**Results for crystals of three elements: effective electron mass, band gap and effective hole mass**

In the table that follows, 10 crystals of three elements are listed together with their effective electron mass, band gap and effective hole mass. These values were not measured but calculated, with revTPSS in VASP 6.6.1. The crystal structures had been relaxed beforehand with PBEsol. The column with the mean atomic mass did not come from the calculations but from the formulas.

\begin{tabular}{lrrrrr}
\hline
crystal & structure & electron mass (mₑ) & band gap (eV) & mean atomic mass (u) & hole mass (mₑ) \\
\hline
ZnHgS2 & P3m1 & 0.1 & 0.59 & 83 & 0.2 \\
ZnCdSe2 & P3m1 & 0.1 & 0.96 & 84 & 0.3 \\
Ca4Bi2O & I4/mmm & 0.2 & 0.82 & 85 & 0.2 \\
HfPbO3 & cubic perovskite & 0.3 & 2.43 & 87 & 0.5 \\
CsCu2I3 & Cmcm & 0.3 & 2.42 & 107 & 1.3 \\
CsCu2Br3 & Cmcm & 0.3 & 1.96 & 83 & 2.2 \\
ZnBeS2 & P6\_3mc & 0.4 & 2.91 & 35 & 0.6 \\
TaSbO5 & Pmmm & 0.4 & 0.90 & 55 & 1.4 \\
CsCu2Cl3 & Cmcm & 0.4 & 2.11 & 61 & 3.5 \\
ScAlN2 & P-4m2 & 0.6 & 2.07 & 25 & 1.9 \\
\hline
\end{tabular}

The effective hole mass decreased step by step along the series CsCu2Cl3 3.5 mₑ, CsCu2Br3 2.2 mₑ, CsCu2I3 1.3 mₑ, in which one element moved down its group and nothing else changed. Where the effective hole mass was larger, the effective electron mass was mostly larger too. This did not hold for CsCu2Br3 and ZnBeS2. The effective hole mass of CsCu2Br3 was larger (2.2 mₑ against 0.6 mₑ), while its effective electron mass was smaller (0.3 mₑ against 0.4 mₑ). Splitting the table into the 3 crystals that contain copper and the rest gave mean values of the effective hole mass of 2.3 mₑ and 0.7 mₑ, respectively.